Below are mean nearest-neighbour distance, density and formation energy for 9 crystals of space group Cm that contain carbon. All numbers come from our own LDA calculations in SIESTA.

```
crystal     mean nearest-neighbour distance (Å)  density (g/cm³)  formation energy (eV/atom)
Si4GeSn2C3                                 2.04              4.8                       0.350
Ta2W2CN3                                   1.96             13.3                      -0.694
HfSi3Ge2C2                                 2.06              6.3                      -0.002
Si2GeSnC                                   2.08              4.8                       0.392
Si3C5                                      1.60              2.7                       0.714
Si9SnC2                                    2.08              3.2                       0.234
Si2GeC2                                    1.94              4.2                       0.126
Si2SnC2                                    1.92              4.7                       0.519
Ti2Ta2CN3                                  2.04              9.2                      -1.576
```

The density is highest for Ta2W2CN3 (13.3 g/cm³) and lowest for Si3C5 (2.7 g/cm³). The table shows the density mostly running against the formation energy: higher formation energy, lower density. Not every pair follows the pattern. For Si2GeSnC and Si2GeC2, the formation energies are 0.392 eV/atom and 0.126 eV/atom, so Si2GeSnC has the higher formation energy, yet the densities are 4.8 g/cm³ and 4.2 g/cm³, and the density of Si2GeSnC is the higher one.

These calculations do not show whether all of these crystals can be made, and some exist only on paper.